### Computed density and maximum atomic spin moment for a set of crystals of two elements

Calculated values of density and maximum atomic spin moment are given for 7 crystals of two elements. All calculations were carried out in SIESTA 5.4.2 at the PBE level.

```
crystal   structure  density (g/cm³)  max. spin moment of an atom (μB)
Mn2Sb        P4/nmm             7.31                             3.508
TiCo3    Cu3Au type             8.02                             1.038
In2Fe3         R-3m             8.13                             2.347
Ni3Cu    Cu3Au type             8.95                             0.523
Ni2Pd         P-3m1             9.84                             0.773
NiPd         P4/mmm            10.35                             0.816
Co3W     Cu3Au type            12.88                             0.303
```

Of the crystals listed, Co3W has the highest density, 12.88 g/cm³, and Mn2Sb has the lowest density, 7.31 g/cm³. The maximum atomic spin moments roughly run against the densities, with the smaller maximum atomic spin moments found mostly among the crystals of higher density. A counterexample is NiPd, whose density (10.35 g/cm³) is higher than that of Ni3Cu (8.95 g/cm³) but whose maximum atomic spin moment (0.816 μB) is larger than the value for Ni3Cu (0.523 μB). TiCo3 and In2Fe3 have nearly the same density (8.02 g/cm³ and 8.13 g/cm³) but clearly different maximum atomic spin moments (1.038 μB and 2.347 μB). Measured volumes are usually slightly smaller than those from PBE. The calculated densities are therefore slightly low.